Reading a table of crystals that contain vanadium: net spin moments per atom

Consider the following 8 crystals that contain vanadium. Their net spin moments per atom were calculated using VASP 6.6.1 at the TPSS level, and the results are given in the table. All geometries were taken from earlier relaxations with r2SCAN. The mean atomic mass listed here is fixed by the formula and is not part of the computed data.

| crystal | structure | net moment per atom (μB) | mean atomic mass (u) |
|---|---|---|---|
| HfVO4 | R-3m | 0.2 | 49 |
| HfV3Co4 | Im-3m | 0.9 | 71 |
| TiVO4 | P2_1/c | 0.2 | 27 |
| V3MoSe8 | C2/m | 0.4 | 73 |
| SrCaZrVO6 | F-43m | 0.1 | 37 |
| BaSrZrVO6 | F-43m | 0.1 | 46 |
| VCo | CsCl type | 1.0 | 55 |
| LiV2O5 | Pnma | 0.1 | 24 |

Splitting the table, the mean net spin moment per atom is 0.1 μB for the 5 crystals that contain oxygen and 0.8 μB for the remaining ones. As a general tendency, where the mean atomic mass is higher, the net spin moment per atom is larger too. Compare V3MoSe8 with VCo: V3MoSe8 has the higher mean atomic mass, 73 u as against 55 u, and yet its net spin moment per atom (0.4 μB) is smaller than that of VCo (1.0 μB).